Crystals that contain phosphorus: calculated effective electron mass and effective hole mass

Listed below are 17 crystals that contain phosphorus together with their effective electron mass and effective hole mass, as calculated with GLLB-SC in GPAW. Before these calculations, all structures were relaxed with r2SCAN. The mean atomic mass column needs no calculation, since it is fixed by the formula of each crystal.

| crystal | structure | electron mass (mₑ) | hole mass (mₑ) | mean atomic mass (u) |
|---|---|---|---|---|
| AlPO4 | I-4 | 0.6 | 3.63 | 20.3 |
| SrCa2P2 | P-3m1 | 0.8 | 0.82 | 45.9 |
| CdP2 | I4_122 | 0.3 | 0.54 | 58.1 |
| BaPH | R3m | 0.5 | 0.43 | 56.4 |
| Mg2SiGeP4 | I-4 | 0.6 | 0.40 | 34.2 |
| SrMg2AsP | P3m1 | 0.4 | 0.38 | 48.4 |
| CaP2C | R-3m | 0.9 | 0.35 | 28.5 |
| AlGa3P4 | P3m1 | 0.3 | 0.33 | 45.0 |
| BaSrHgP2 | Cmc2_1 | 0.2 | 0.33 | 97.5 |
| AlInP2 | I-42d | 0.4 | 0.31 | 50.9 |
| Be2SiSnP4 | I-4 | 0.3 | 0.29 | 36.1 |
| BP | zinc blende | 0.3 | 0.28 | 20.9 |
| MgGeAsP | I2_12_12_1 | 0.4 | 0.27 | 50.7 |
| GaInP2 | P3m1 | 0.1 | 0.25 | 61.6 |
| GaP | zinc blende | 0.3 | 0.24 | 50.3 |
| AlGa3As3P | Cm | 0.1 | 0.19 | 61.5 |
| Ga8Sb2As3P3 | Pm | 0.1 | 0.12 | 69.9 |

- The effective electron mass and the effective hole mass broadly go together: where the effective electron mass is larger, the effective hole mass is usually larger as well.
- Compare MgGeAsP with BaSrHgP2. Although MgGeAsP has the larger effective electron mass (0.4 mₑ versus 0.2 mₑ), its effective hole mass of 0.27 mₑ is smaller than that of BaSrHgP2, which is 0.33 mₑ.
- For the 4 crystals that contain aluminium, the effective hole mass averages 1.11 mₑ. The other crystals in the table average 0.36 mₑ.